## Calculated lattice parameter c, formation energy, density and mean nearest-neighbour distance of crystals of the WC type

Calculated values of lattice parameter c, formation energy, density and mean nearest-neighbour distance are given for 10 crystals of the WC type. All calculations were carried out in UPET 0.3.1 at the PET-MAD-S 1.6 level.

```json
[
  {"crystal": "AlN", "c (Å)": 2.56, "formation energy (eV/atom)": -0.89, "density (g/cm³)": 4.0, "mean nearest-neighbour distance (Å)": 2.056},
  {"crystal": "VN", "c (Å)": 2.64, "formation energy (eV/atom)": -1.39, "density (g/cm³)": 6.3, "mean nearest-neighbour distance (Å)": 2.058},
  {"crystal": "MoN", "c (Å)": 2.85, "formation energy (eV/atom)": -0.44, "density (g/cm³)": 9.0, "mean nearest-neighbour distance (Å)": 2.182},
  {"crystal": "HfC", "c (Å)": 2.90, "formation energy (eV/atom)": -0.32, "density (g/cm³)": 12.1, "mean nearest-neighbour distance (Å)": 2.359},
  {"crystal": "InN", "c (Å)": 2.93, "formation energy (eV/atom)": 0.41, "density (g/cm³)": 8.2, "mean nearest-neighbour distance (Å)": 2.363},
  {"crystal": "YN", "c (Å)": 3.04, "formation energy (eV/atom)": -1.52, "density (g/cm³)": 5.8, "mean nearest-neighbour distance (Å)": 2.456},
  {"crystal": "AlCu", "c (Å)": 4.04, "formation energy (eV/atom)": -0.13, "density (g/cm³)": 5.6, "mean nearest-neighbour distance (Å)": 2.571},
  {"crystal": "GaP", "c (Å)": 3.08, "formation energy (eV/atom)": 0.14, "density (g/cm³)": 4.8, "mean nearest-neighbour distance (Å)": 2.594},
  {"crystal": "CuPt", "c (Å)": 4.30, "formation energy (eV/atom)": -0.16, "density (g/cm³)": 15.7, "mean nearest-neighbour distance (Å)": 2.660},
  {"crystal": "PbBi", "c (Å)": 5.84, "formation energy (eV/atom)": 0.11, "density (g/cm³)": 10.9, "mean nearest-neighbour distance (Å)": 3.539}
]
```

For most crystals in the table, a larger mean nearest-neighbour distance is accompanied by a larger lattice parameter c. One deviation is found for GaP and AlCu. The mean nearest-neighbour distance is 2.594 Å for GaP and 2.571 Å for AlCu, while the lattice parameter c is 3.08 Å and 4.04 Å, so the lattice parameter c of GaP is smaller despite its larger mean nearest-neighbour distance. The mean nearest-neighbour distance ranges from 2.056 Å for AlN to 3.539 Å for PbBi.